VASP calculations with PBE+U give the band gap on the k-point mesh, volume per atom and net spin moment per atom of the 8 crystals of four elements listed here. Gaps under 0.1 eV are given as zero.

```
crystal     structure  gap on the k-point mesh (eV)  volume per atom (Å³)  net moment per atom (μB)
MgNbCoO4       P4_122                          0.12                 11.63                     0.286
Ba2ScMn3O8     P4/mmm                          0.00                 12.83                     0.857
Na2GaNiF7        Imma                          4.66                 12.85                     0.000
RbNiSn3O8          Cm                          0.23                 13.75                     0.077
Ba2MnCr2O8       C2/m                          0.74                 14.22                     0.538
Rb2ZnCoF6      P4/mmm                          3.11                 14.69                     0.300
CaAl2Fe2O7       R-3c                          3.50                 16.78                     0.000
Cs2BaV4O12     P4/mmm                          2.88                 20.66                     0.000
```

- Crystals that contain barium (3 in total) average 0.465 μB in net spin moment per atom, the others 0.133 μB.
- A larger band gap on the k-point mesh tends to go with a smaller net spin moment per atom.
- Ba2MnCr2O8 and MgNbCoO4 run against this trend. The band gap on the k-point mesh of Ba2MnCr2O8 is larger (0.74 eV against 0.12 eV), but its net spin moment per atom is larger (0.538 μB against 0.286 μB).